Calculated densities of states near the Fermi level for crystals of two elements

Using VASP, the densities of states near the Fermi level of the 11 crystals of two elements collected in this table were computed with SCAN. The geometries used here come from an earlier relaxation with PBE. As for the mean atomic mass, it is fixed by the formula and does not depend on the calculations.

| crystal | DOS within 0.2 eV of the Fermi level (states/eV per atom) | mean atomic mass (u) |
|---|---|---|
| CoRu (C2/m) | 1.04 | 80.0 |
| CaIr2 (cubic Laves) | 1.01 | 141.5 |
| IrRu2 (Immm) | 0.93 | 131.5 |
| PtW3 (P2/m) | 0.69 | 186.7 |
| Ta4Ge3 (C2/m) | 0.63 | 134.5 |
| TiCu (P4/nmm) | 0.58 | 55.7 |
| Si2Sn (P6/mmm) | 0.54 | 58.3 |
| LiAg (P3m1) | 0.33 | 57.4 |
| GaSe (NiAs type) | 0.30 | 74.3 |
| WO2 (P4_2/mnm) | 0.24 | 71.9 |
| Si3Sn (C2/m) | 0.16 | 50.7 |

There is a general tendency for the mean atomic mass to be higher where the density of states near the Fermi level is higher. One deviation concerns CoRu and PtW3, where the density of states near the Fermi level is higher for CoRu (1.04 states/eV per atom, compared with 0.69 states/eV per atom for PtW3) but the mean atomic mass of CoRu (80.0 u) is lower than that of PtW3 (186.7 u). The lowest density of states near the Fermi level is found for Si3Sn (0.16 states/eV per atom), the highest density of states near the Fermi level for CoRu (1.04 states/eV per atom).